Below are 15 point defects in crystals that contain cadmium. We calculated their maximum shift of a host atom and maximum gap near the Fermi level with r2SCAN, using VASP.

<table>
<tr><th>crystal</th><th>crystal structure</th><th>defect</th><th>max. shift of a host atom (Å)</th><th>max. gap near the Fermi level (eV)</th></tr>
<tr><td>CdCl2</td><td>–</td><td>Cl vacancy, sheet, cell of 35 atoms</td><td>0.173</td><td>2.721</td></tr>
<tr><td>MgCdS2</td><td>I-42d</td><td>H interstitial, cell of 33 atoms</td><td>0.381</td><td>2.430</td></tr>
<tr><td>MgZn3CdSe5</td><td>Imm2</td><td>Se vacancy (site 5 of 5), cell of 29 atoms</td><td>0.800</td><td>1.812</td></tr>
<tr><td>Zn3Cd3SeS5</td><td>Cm</td><td>Zn-on-Cd antisite (next to 4 S), cell of 24 atoms</td><td>0.171</td><td>1.551</td></tr>
<tr><td>ZnCd2SeS2</td><td>I-4m2</td><td>Se vacancy, cell of 29 atoms</td><td>0.510</td><td>1.458</td></tr>
<tr><td>Zn2CdTe3</td><td>P3m1</td><td>F interstitial, cell of 25 atoms</td><td>0.612</td><td>1.437</td></tr>
<tr><td>MgZn2CdO4</td><td>Pm</td><td>O interstitial, cell of 33 atoms</td><td>0.833</td><td>1.397</td></tr>
<tr><td>ZnCdTe2</td><td>P3m1</td><td>Cd-on-Zn antisite, cell of 36 atoms</td><td>0.150</td><td>1.258</td></tr>
<tr><td>Mg5ZnCdSe7</td><td>Imm2</td><td>Se vacancy (site 2 of 7), cell of 27 atoms</td><td>1.129</td><td>1.200</td></tr>
<tr><td>GaCd2AgSe4</td><td>Pmn2_1</td><td>Ag vacancy, cell of 31 atoms</td><td>0.244</td><td>1.192</td></tr>
<tr><td>BaCd2P2</td><td>P-3m1</td><td>Cd vacancy, cell of 29 atoms</td><td>0.196</td><td>0.999</td></tr>
<tr><td>CdTe</td><td>wurtzite</td><td>Te-on-Cd antisite, cell of 36 atoms</td><td>0.290</td><td>0.884</td></tr>
<tr><td>CdPbTeSe</td><td>R3m</td><td>Cd vacancy, cell of 27 atoms</td><td>0.227</td><td>0.668</td></tr>
<tr><td>CdSe2</td><td>Pa-3</td><td>Se-on-Cd antisite, cell of 24 atoms</td><td>0.027</td><td>0.492</td></tr>
<tr><td>Cd4TeSeS2</td><td>Pm</td><td>Te-on-Cd antisite (next to 1 S, 1 Se and 2 Te), cell of 32 atoms</td><td>0.511</td><td>0.331</td></tr>
</table>

The maximum gap near the Fermi level spans from 0.331 eV for the Te-on-Cd antisite in Cd4TeSeS2 to 2.721 eV for the Cl vacancy in CdCl2. In this table, maximum shift of a host atom and maximum gap near the Fermi level show no clear relation. Take the 5 crystals that contain tellurium. On average, their maximum gap near the Fermi level is 0.916 eV. The other crystals average 1.525 eV. The Se vacancy in ZnCd2SeS2 and the Te-on-Cd antisite in Cd4TeSeS2 have almost the same maximum shift of a host atom, 0.510 Å and 0.511 Å. Their maximum gap near the Fermi level differs clearly: 1.458 eV for the Se vacancy in ZnCd2SeS2, 0.331 eV for the Te-on-Cd antisite in Cd4TeSeS2.